**Electron affinity and ionisation energy of films with (100) faces**

The table below lists the electron affinity and ionisation energy of 12 films with (100) faces, calculated with PBEsol in VASP 6.6.1.

| crystal | crystal structure | film | electron affinity (eV) | ionisation energy (eV) |
|---|---|---|---|---|
| InB2P3(100) | Imm2 | 6.8 Å | 4.68 | 5.321 |
| PdF4(100) | I4_1md | 6.6 Å | 8.76 | 8.886 |
| PaSb2(100) | – | 9 Å, Sb at the surface | 4.26 | 4.346 |
| Al2In2S5O(100) | C2 | 9.1 Å | 4.61 | 5.562 |
| Hg5SeS4(100) | I-4m2 | 6.3 Å | 4.67 | 5.427 |
| SrZnAsF(100) | – | 8 Å, As at the surface | 2.58 | 3.655 |
| SiGe(100) | Imm2 | 5.9 Å, H-capped | 3.30 | 4.701 |
| YSc4N5(100) | I4/m | 14.4 Å | 3.34 | 3.497 |
| AlGa4AsP4(100) | Imm2 | 5.8 Å | 5.09 | 5.331 |
| Mg2SnO4(100) | Pbam | 7.8 Å | 4.80 | 6.540 |
| Sb2PClO(100) | P4/nmm | 3.9 Å | 4.22 | 4.955 |
| Cd2TeSe(100) | Pmn2_1 | 4.4 Å | 3.51 | 5.720 |

Where the ionisation energy is higher, the electron affinity is mostly larger as well. For Cd2TeSe(100) (ionisation energy 5.720 eV, electron affinity 3.51 eV) and InB2P3(100) (ionisation energy 5.321 eV, electron affinity 4.68 eV), the tendency fails: the higher ionisation energy belongs to Cd2TeSe(100), yet its electron affinity is smaller. The electron affinity is largest for PdF4(100) and smallest for SrZnAsF(100), with values of 8.76 eV and 2.58 eV.